For 9 crystals that contain magnesium, we calculated the effective electron mass and mean nearest-neighbour distance with PBE, using Quantum ESPRESSO. The results are collected in the following table.

| crystal | structure | electron mass (mₑ) | mean nearest-neighbour distance (Å) |
|---|---|---|---|
| SrMgTeSe | R3m | 0.17 | 2.97 |
| MgZnSe2 | R-3m | 0.21 | 2.70 |
| Mg2Cd2Te2SeS | Pmm2 | 0.14 | 2.63 |
| MgZnSe2 | P3m1 | 0.13 | 2.51 |
| RbMgScN2 | P-4m2 | 0.38 | 2.34 |
| CaMg2N2 | P-3m1 | 0.21 | 2.23 |
| Mg2ZnCdO4 | R3m | 0.24 | 2.17 |
| MgZnAl4O8 | F-43m | 0.36 | 1.94 |
| Mg2SiSnO6 | R3 | 0.37 | 1.90 |

The mean nearest-neighbour distance is largest for SrMgTeSe (2.97 Å) and smallest for Mg2SiSnO6 (1.90 Å). Crystals with a larger mean nearest-neighbour distance mostly have a smaller effective electron mass.

This does not hold for SrMgTeSe and MgZnSe2 (P3m1). The mean nearest-neighbour distance of SrMgTeSe is larger (2.97 Å against 2.51 Å), but its effective electron mass of 0.17 mₑ is larger than the 0.13 mₑ of MgZnSe2 (P3m1). Likewise, RbMgScN2 does not follow the tendency when set beside Mg2ZnCdO4. Its mean nearest-neighbour distance (2.34 Å) is larger than that of Mg2ZnCdO4 (2.17 Å), while its effective electron mass (0.38 mₑ) is larger than that of Mg2ZnCdO4 (0.24 mₑ).